For 10 crystals that contain indium I calculated the bulk modulus, refractive index and Young's modulus with PBEsol, using the unnamed code, and collected the results below.

| crystal | structure | bulk modulus (GPa) | long-wavelength refractive index | Young's modulus (GPa) |
|---|---|---|---|---|
| Sc3GaInN5 | R3m | 207.78 | 3.1 | 282.7 |
| Al2Ga2InN5 | Imm2 | 180.95 | 2.4 | 239.6 |
| ZnAlInO4 | Imma | 166.75 | 2.0 | 203.2 |
| YV2InO8 | I-4 | 156.68 | 2.4 | 133.1 |
| Al2Ga3InAsN5 | P3 | 152.74 | 2.7 | 206.3 |
| YInO3 | R3c | 149.51 | 2.1 | 151.6 |
| ScInN2 | Pmn2_1 | 141.44 | 2.6 | 124.3 |
| Al4GaInAs2P4 | C2 | 78.06 | 3.1 | 105.5 |
| KInS2 | I4/mcm | 26.34 | 2.3 | 38.5 |
| GaInTeS2 | Cc | 21.27 | 2.6 | 34.3 |

With Young's modulus values of 203.2 GPa and 206.3 GPa, ZnAlInO4 and Al2Ga3InAsN5 are almost level. Their refractive index is not, at 2.0 for ZnAlInO4 and 2.7 for Al2Ga3InAsN5. Within this table, knowing the Young's modulus doesn't help much in guessing the refractive index. The 3 crystals that contain oxygen have a mean refractive index of 2.2, the others one of 2.7.